This table holds longitudinal speed of sound and formation energy of 8 crystals that contain gallium. None of it is measured. I calculated everything with PBE in VASP.

```
crystal,longitudinal speed of sound (km/s),formation energy (eV/atom)
Sc2GaInO6 (R3),7.12,-2.569
Al2Ga3AsP4 (Imm2),6.23,-0.484
AlGa2AsP2 (P3m1),5.90,-0.450
LaGa2BiO6 (P4/mmm),6.04,-1.969
AlGa2SbAs2 (I-4m2),4.69,-0.301
AlGa4InAs6 (C222),4.72,-0.343
AlGa2SbAs2 (P3m1),4.64,-0.288
Al3GaIn2P6 (P31m),6.05,-0.442
```

The formation energy and the longitudinal speed of sound tend to move in opposite directions here. Al2Ga3AsP4 and LaGa2BiO6 go against this. Al2Ga3AsP4 has the higher formation energy (−0.484 eV/atom against −1.969 eV/atom), yet its longitudinal speed of sound is higher: 6.23 km/s against 6.04 km/s.

Of all entries, AlGa2SbAs2 (P3m1) has the highest formation energy (−0.288 eV/atom) and Sc2GaInO6 the lowest (−2.569 eV/atom). I split the table: 5 crystals contain arsenic, with a mean formation energy of −0.373 eV/atom. The rest have a mean of −1.660 eV/atom.